The mean nearest-neighbour distance and effective hole mass of crystals that contain oxygen, calculated

Listed below are 12 crystals that contain oxygen with their mean nearest-neighbour distance and effective hole mass. All values were calculated with PBEsol, using the unnamed plane-wave code.

```
crystal,mean nearest-neighbour distance (Å),hole mass (mₑ)
Li4GeCO6 (C2),1.643,2.212
NaLiO2 (P3m1),1.889,2.351
V2BiSbO8 (P422),1.848,0.311
Ta3NbGa4O16 (I-42m),1.965,1.284
TiO2 (fluorite),2.069,0.570
ZnSiO3 (Pbcm),1.689,1.570
Si3Sn9O16 (C222),1.917,1.537
Y2ReO5 (P4/n),2.031,1.718
Ag4SO (P-43m),2.090,0.422
BiFeO3 (R3c),2.007,2.931
MgAl2SnO6 (R32),1.911,0.651
GdGaO3 (R3c),2.012,1.995
```

The mean nearest-neighbour distance and the effective hole mass appear unrelated across this table. The smallest effective hole mass is that of V2BiSbO8, 0.311 mₑ. The largest is that of BiFeO3, 2.931 mₑ.

Some of these crystals exist only on paper. Calculations of this sort do not show whether they can all be made.